For 14 crystals that contain oxygen, the band gaps were calculated with vdW-DF-cx in SIESTA and are given in the table. Before these calculations, each structure was relaxed with PBE. The mean atomic mass is not a calculated result. It follows from the formula.

| crystal | band gap (eV) | mean atomic mass (u) |
|---|---|---|
| Si2N2O (Cmc2_1) | 4.908 | 20.0 |
| LuAlO3 (C2/m) | 4.290 | 50.0 |
| Sr2ZrHfO6 (P4/mmm) | 3.324 | 54.1 |
| Sr4TaAlO8 (C2/m) | 2.948 | 49.0 |
| AlTlO2 (Fd-3m) | 2.132 | 65.8 |
| SnO2 (C222_1) | 1.924 | 50.2 |
| Sr2CaTi2O7 (I4mm) | 1.821 | 35.3 |
| ScAl2InO6 (P2_1/c) | 1.815 | 31.0 |
| Ba2VRuO6 (P4/mmm) | 0.000 | 52.3 |
| TaMoO4 (P2_1/c) | 0.000 | 56.8 |
| Sr2HfNbO6 (P4/mmm) | 0.000 | 54.3 |
| NaCoO2 (Pmmn) | 0.000 | 28.5 |
| Zr2NbO6 (P-3m1) | 0.000 | 41.3 |
| Sr2RuSnO6 (I4/m) | 0.000 | 49.1 |

In this table, mean atomic mass and band gap show no clear relation. The mean band gap is 2.796 eV among the 4 crystals that contain aluminium and 1.198 eV among the rest.